This table contains 7 films with (100) faces. For each, the surface energy and mean nearest-neighbour distance were calculated with PET-MAD-S 1.6 in UPET.

| crystal | crystal structure | film | surface energy (J/m²) | mean nearest-neighbour distance (Å) |
|---|---|---|---|---|
| ZnHg2Te2Se(100) | Imm2 | 4.4 Å | 0.196 | 2.586 |
| NbAs2(100) | C2/m | 8.1 Å | 1.466 | 2.632 |
| HfTi2(100) | C2/m | 4.8 Å | 1.826 | 2.699 |
| Sc3In2N5(100) | C2/m | 9.2 Å | 2.661 | 2.147 |
| TiSi(100) | Pnma | 16.3 Å | 2.662 | 2.462 |
| Co2C(100) | Pnnm | 10.7 Å | 2.778 | 1.867 |
| FeNiB2(100) | Pmn2_1 | 7.7 Å | 3.071 | 1.923 |

Across the table, the surface energy mostly decreases as the mean nearest-neighbour distance increases. HfTi2(100) and ZnHg2Te2Se(100) depart from this tendency. The mean nearest-neighbour distance of HfTi2(100) is larger (2.699 Å against 2.586 Å), but its surface energy is higher (1.826 J/m² against 0.196 J/m²). Of all entries, HfTi2(100) has the largest mean nearest-neighbour distance (2.699 Å) and Co2C(100) the smallest mean nearest-neighbour distance (1.867 Å).